For 20 crystals of two elements, the longitudinal speed of sound, volume per atom, shear modulus and transverse speed of sound were computed with r2SCAN in the unnamed code, and the results appear in the table.

\begin{tabular}{lrrrrr}
\hline
crystal & structure & longitudinal speed of sound (km/s) & volume per atom (Å³) & shear modulus (GPa) & transverse speed of sound (km/s) \\
\hline
AuPt & P4/mmm & 3.55 & 16.3 & 32.9 & 1.28 \\
Cd2Ge & antifluorite & 3.25 & 23.2 & 14.4 & 1.43 \\
LaAg2 & P6/mmm & 3.17 & 24.7 & 16.3 & 1.43 \\
ZrTa & Cmmm & 4.00 & 20.1 & 32.6 & 1.70 \\
PaN & NiAs type & 4.58 & 15.3 & 59.7 & 2.12 \\
InAs & Immm & 4.08 & 23.0 & 32.5 & 2.18 \\
NiGe2 & fluorite & 4.81 & 15.3 & 36.0 & 2.21 \\
Cu3Ag & Cu3Au type & 4.66 & 12.9 & 48.8 & 2.26 \\
Ta2Pt & I4/mcm & 4.78 & 17.6 & 113.2 & 2.54 \\
CeS & rock salt & 5.14 & 23.0 & 55.6 & 2.99 \\
GaAs & zinc blende & 5.07 & 22.7 & 47.7 & 3.01 \\
TaMo2 & I4/mmm & 5.67 & 16.3 & 115.3 & 3.02 \\
Al2Se3 & Immm & 5.10 & 21.4 & 43.4 & 3.10 \\
Y2O3 & Pnma & 6.60 & 12.8 & 74.6 & 3.57 \\
ScN & zinc blende & 7.95 & 14.5 & 48.1 & 3.77 \\
Al2Ru & Cmcm & 7.10 & 13.7 & 101.1 & 4.02 \\
AlP & rock salt & 7.83 & 16.1 & 54.8 & 4.28 \\
GaN & rock salt & 7.88 & 9.4 & 162.7 & 4.68 \\
Si3N4 & I-43d & 11.91 & 9.6 & 164.7 & 6.88 \\
SiC4 & R-3m & 14.28 & 7.6 & 283.6 & 9.22 \\
\hline
\end{tabular}

At one end of the range was SiC4, with a longitudinal speed of sound of 14.28 km/s. At the other was LaAg2, with 3.17 km/s. Crystals with a higher longitudinal speed of sound mostly had a higher transverse speed of sound as well. The tendency did not hold for ScN and AlP. Although ScN had the higher longitudinal speed of sound, 7.95 km/s against 7.83 km/s, its transverse speed of sound was lower (3.77 km/s against 4.28 km/s). Averaged over the 4 crystals that contain nitrogen, the longitudinal speed of sound came to 8.08 km/s. For the others it was 5.57 km/s.